### Crystals of space group I2_12_12_1 that contain phosphorus: lattice parameter b, lattice parameter a and band gap

Table 1 lists the lattice parameter b, lattice parameter a and band gap of 9 crystals of space group I2_12_12_1 that contain phosphorus, calculated at the r2SCAN level with VASP.

| crystal | b (Å) | a (Å) | band gap (eV) |
|---|---|---|---|
| AlGaAsP | 5.57 | 5.5685 | 1.788 |
| CdSiAsP | 5.84 | 5.7623 | 1.501 |
| CdAsP | 7.62 | 4.5999 | 0.816 |
| MgSnSbP | 6.28 | 6.1136 | 0.805 |
| ZnSnAsP | 5.76 | 5.7385 | 0.755 |
| CdGeAsP | 5.91 | 5.8264 | 0.649 |
| CdSnAsP | 6.06 | 6.0011 | 0.351 |
| MgSnBiP | 6.38 | 6.0711 | 0.266 |
| CdPbAsP | 6.15 | 6.0723 | 0.000 |

At 6.1136 Å, the lattice parameter a of MgSnSbP is the largest in the table. That of CdAsP, 4.5999 Å, is the smallest. There is a clear tendency for the lattice parameter a to be smaller in crystals whose band gap is larger. For MgSnSbP and CdSnAsP, the trend does not hold: the band gap is 0.805 eV for MgSnSbP and 0.351 eV for CdSnAsP, whereas the lattice parameter a is 6.1136 Å and 6.0011 Å, respectively, so the lattice parameter a of MgSnSbP is larger. Similar band gaps do not guarantee similar lattice parameters a: CdAsP and MgSnSbP have band gaps of 0.816 eV and 0.805 eV but lattice parameters a of 4.5999 Å and 6.1136 Å.